## The electron affinity and ionisation energy of films that contain carbon from calculation

Every value in the table below is a calculated one: SIESTA was used with PBEsol to obtain the electron affinity and ionisation energy of 9 films that contain carbon. Before these calculations, the structures had been relaxed with another method, PBE.

```
crystal         crystal structure    film  electron affinity (eV)  ionisation energy (eV)
Ca4TeCI2(010)                C2/m   6.2 Å                   2.249                     2.3
Al4C3(10-11)                 R-3m  14.4 Å                   2.947                     4.2
LiBC(11-20)              P6_3/mmc   6.9 Å                   3.405                     4.4
NbGaC2(10-10)              P6_3mc   5.9 Å                   2.992                     3.3
ZrSiC2(11-20)                 R3m   6.6 Å                   2.644                     3.3
K4ZnSeC(11-20)                R3m   5.5 Å                   0.860                     0.9
SiSnC2(11-20)                P3m1   8.4 Å                   4.501                     4.8
Si2C(100)                    Imm2   8.1 Å                   5.023                     5.1
TiC(110)              zinc blende  11.7 Å                   3.005                     3.1
```

The electron affinity follows the ionisation energy fairly well here. In most pairs of crystals, the one with the higher ionisation energy also has the larger electron affinity. Not every pair follows this pattern. Compare Al4C3(10-11) and TiC(110): Al4C3(10-11) has the higher ionisation energy, 4.2 eV to 3.1 eV, and still its electron affinity, 2.947 eV, is smaller than the 3.005 eV of TiC(110).